# Films with (110) faces: work function and density of states near the Fermi level

Here are work function and density of states near the Fermi level for 9 films with (110) faces. All values come from LDA calculations run in CP2K 2026.2. Structures come from an earlier relaxation with r2SCAN.

| crystal | crystal structure | film | work function (eV) | DOS within 0.2 eV of the Fermi level (states/eV per atom) |
|---|---|---|---|---|
| NiSi(110) | P4/mmm | 9.2 Å | 4.9 | 0.5 |
| KHg2(110) | Imma | 4.3 Å | 3.0 | 0.6 |
| Al4GaCo5(110) | P4/mmm | 6.0 Å | 5.0 | 0.9 |
| Sc5As4Se(110) | I4/m | 18.1 Å | 4.0 | 0.3 |
| InNi(110) | CsCl type | 8.8 Å | 4.7 | 0.6 |
| ZrAg(110) | P4/nmm | 7.3 Å | 4.4 | 1.0 |
| TiFe(110) | CsCl type | 8.2 Å | 4.6 | 1.0 |
| ScAl2GaP4(110) | P4/mmm | 5.2 Å | 5.0 | 0.3 |
| CoNiSiGe(110) | Pmm2 | 6.7 Å | 4.8 | 0.7 |

Knowing the work function here doesn't tell you much about the density of states near the Fermi level.